This table collects calculated longitudinal speed of sound, density and transverse speed of sound for 11 crystals of three elements, obtained with MACE-MPA-0 as implemented in MACE 0.3.16.

```
crystal            longitudinal speed of sound (km/s)  density (g/cm³)  transverse speed of sound (km/s)
MgSnS3 (Cm)                                     4.677            3.506                               2.4
Zn6Te5O (P31m)                                  3.728            5.641                               1.9
Nb3RuO8 (Immm)                                  7.360            5.899                               3.5
ZrVN2 (P4/mmm)                                  7.448            6.567                               3.9
PdPtSi4 (Fdd2)                                  5.723            7.066                               2.8
TlAgTe (Pnma)                                   2.256            8.276                               1.0
CoCu2Ag (Pmmm)                                  4.180            9.173                               1.9
BaRu2Bi2 (I4/mmm)                               3.237            9.862                               1.8
HfRu2Ge (P4/mmm)                                5.361           12.301                               2.8
TaCoRu2 (P4/mmm)                                5.678           13.090                               2.9
TmInAu2 (Heusler)                               3.077           13.397                               1.5
```

The transverse speed of sound ranges from 1.0 km/s for TlAgTe to 3.9 km/s for ZrVN2. Where the longitudinal speed of sound is higher, the transverse speed of sound is in most cases higher too. One case against the tendency: PdPtSi4, with a higher longitudinal speed of sound than TaCoRu2 (5.723 km/s against 5.678 km/s), has a transverse speed of sound of 2.8 km/s, which is lower than the 2.9 km/s of TaCoRu2.